The mean nearest-neighbour distance, density and bulk modulus of crystals that contain titanium

Here we compare 6 crystals that contain titanium. For each, the table gives the mean nearest-neighbour distance, density and bulk modulus. These were calculated with PBE+D3(BJ), using VASP.

```
crystal            mean nearest-neighbour distance (Å)  density (g/cm³)  bulk modulus (GPa)
TiAsCl (P3m1)                                    2.500            4.294                  35
HfTiTe4 (P-3m1)                                  2.810            7.621                  37
ZrTiS4 (P-3m1)                                   2.488            3.711                  41
ZrTi2S6 (P-3m1)                                  2.463            3.630                  42
TiSe2 (CdI2 type)                                2.541            5.556                  44
Ti2IBrN2 (Pmm2)                                  2.238            4.754                  47
```

Crystals with a higher density mostly have a larger mean nearest-neighbour distance as well. This is a tendency, not a strict rule. An exception appears with Ti2IBrN2 and ZrTiS4. Of the two, Ti2IBrN2 has the higher density: 4.754 g/cm³ versus 3.711 g/cm³. Its mean nearest-neighbour distance, however, is smaller: 2.238 Å versus 2.488 Å. The highest density in the table is that of HfTiTe4. The lowest is that of ZrTi2S6.